The following table summarizes the density of states near the Fermi level and Fermi velocity of 8 crystals of two elements, as calculated with GPAW at the MS2 level. All calculations were performed on geometries previously relaxed with r2SCAN. The mean atomic mass in the table is not a result of the calculations but follows directly from the chemical formula.

| crystal | structure | DOS within 0.2 eV of the Fermi level (states/eV per atom) | mean atomic mass (u) | mean Fermi velocity (×10⁵ m/s) |
|---|---|---|---|---|
| VRu | CsCl type | 1.560 | 76 | 3.23 |
| IrPb | CsCl type | 1.312 | 200 | 3.64 |
| CuPt2 | I4/mmm | 1.200 | 151 | 3.59 |
| FeO | rock salt | 0.598 | 36 | 3.40 |
| HfP2 | P6/mmm | 0.591 | 80 | 7.50 |
| VB2 | P6/mmm | 0.394 | 24 | 5.05 |
| TaAl | Cmmm | 0.363 | 104 | 5.74 |
| CdCu | P4/mmm | 0.258 | 88 | 13.74 |

Crystals with a higher density of states near the Fermi level tend to have a lower Fermi velocity. This tendency does not hold for IrPb and FeO. Although IrPb has the higher density of states near the Fermi level of the two (1.312 states/eV per atom against 0.598 states/eV per atom), its Fermi velocity, 3.64 ×10⁵ m/s, is higher than that of FeO, 3.40 ×10⁵ m/s. The highest density of states near the Fermi level in the table is found for VRu (1.560 states/eV per atom), and the lowest for CdCu (0.258 states/eV per atom).